Calculated refractive indices at 589 nm with excitons for crystals that contain copper

The refractive indices at 589 nm with excitons in the following table were computed in VASP with HSE06+BSE, for 8 crystals that contain copper. I should mention that the geometries were relaxed with HSE06 before these calculations were done. The mean atomic mass column does not come from the calculations but from the chemical formula.

\begin{tabular}{lrrr}
\hline
crystal & structure & refractive index at 589 nm, with excitons & mean atomic mass (u) \\
\hline
Y2CuAgO4 & P-6m2 & 2.32 & 51.65 \\
Y2CuAgO4 & P-3m1 & 2.30 & 51.65 \\
YCuO2 & P6\_3/mmc & 2.35 & 46.11 \\
Sc2InCu3O6 & C2/m & 2.42 & 40.95 \\
CuScO2 & R-3m & 2.47 & 35.12 \\
AlCuO2 & R-3m & 2.46 & 30.63 \\
CuCSN & R3m & 2.32 & 30.41 \\
CuCSN & P6\_3mc & 2.32 & 30.41 \\
\hline
\end{tabular}

The lowest refractive index at 589 nm with excitons belongs to Y2CuAgO4 (P-3m1), at 2.30. The highest belongs to CuScO2, at 2.47. The mean atomic mass does not follow the refractive index at 589 nm with excitons in any obvious pattern here.